Crystals of space group Im-3m that contain ruthenium and their Grüneisen parameter, Poisson's ratio and lattice parameter a

Below you'll find Grüneisen parameter, Poisson's ratio and lattice parameter a for 12 crystals of space group Im-3m that contain ruthenium. These are calculated values. I used UPET 0.3.1 with PET-OMAD-S.

```
crystal   Grüneisen parameter at 300 K  Poisson's ratio  a (Å)
Sc4Cu3Ru                          1.64           0.3127   6.39
ScTi3Ru4                          1.75           0.2952   6.14
Sc3ZrRu4                          1.67           0.3264   6.35
Al4CoRu3                          1.78           0.2701   5.88
Sc3TiRu4                          1.68           0.3334   6.26
RuOs3Si4                          2.41           0.2984   5.86
Sc4CuRu3                          1.57           0.3184   6.35
Al3Ru4Si                          2.00           0.2829   5.90
Ti3Ru4Si                          1.84           0.2598   6.01
Ru3OsSi4                          2.43           0.3018   5.83
Al4RuOs3                          1.87           0.2949   5.98
TiRu4Si3                          2.10           0.2821   5.87
```

Of all these crystals, Sc4Cu3Ru has the largest lattice parameter a and Ru3OsSi4 the smallest. The values are 6.39 Å and 5.83 Å. Crystals with a larger Grüneisen parameter mostly have a smaller lattice parameter a. It's a tendency, not a rule.

The trend breaks for Al4RuOs3 and Al4CoRu3. Their Grüneisen parameters are 1.87 and 1.78, their lattice parameters a 5.98 Å and 5.88 Å. So Al4RuOs3 has the larger Grüneisen parameter but a larger lattice parameter a. Group the crystals by whether they contain scandium. The 5 that do have a mean lattice parameter a of 6.30 Å. The others come to 5.90 Å.